## Table of density of states near the Fermi level, elastic constant C33 and Debye temperature for crystals that contain titanium

The table below lists the calculated density of states near the Fermi level, elastic constant C33 and Debye temperature of 12 crystals that contain titanium, obtained with PBE in the unnamed code.

| crystal | DOS within 0.2 eV of the Fermi level (states/eV per atom) | C33 (GPa) | elastic Debye temperature (K) |
|---|---|---|---|
| CaMgTi2P4 (P4/mmm) | 0.327 | 208.40 | 496.09 |
| TiWC2 (P4/mmm) | 0.380 | 750.91 | 696.90 |
| HfTiN2 (P4/nmm) | 0.398 | 499.27 | 604.83 |
| HfTi4N5 (R-3m) | 0.417 | 473.89 | 755.11 |
| TiTaN2 (R-3m) | 0.434 | 458.84 | 601.81 |
| BaHfTi2O6 (P4/mmm) | 0.480 | 338.65 | 425.44 |
| TiNbAl2Ru4 (R-3m) | 0.563 | 357.31 | 469.68 |
| TiTaN2 (P-3m1) | 0.563 | 666.72 | 664.88 |
| TiMoN2 (P6_3/mmc) | 0.608 | 743.66 | 822.00 |
| Ti2MnFe (P4/mmm) | 0.623 | 341.87 | 504.84 |
| Ti2MnRu (P4/mmm) | 0.627 | 362.54 | 468.94 |
| TiAlCu2 (P4mm) | 0.646 | 128.87 | 364.51 |

Next, set elastic constant C33 against Debye temperature. On the whole, the crystals with a higher elastic constant C33 are those with a higher Debye temperature. Against the tendency, TiTaN2 (P-3m1) combines a higher elastic constant C33 than HfTi4N5 (666.72 GPa against 473.89 GPa) with a Debye temperature that is lower (664.88 K against 755.11 K). Likewise, compare Ti2MnRu with CaMgTi2P4. The elastic constant C33 of Ti2MnRu is higher (362.54 GPa versus 208.40 GPa), and still its Debye temperature of 468.94 K is lower than that of CaMgTi2P4, which is 496.09 K. The 5 crystals that contain nitrogen have a mean elastic constant C33 of 568.48 GPa. The others average 355.51 GPa.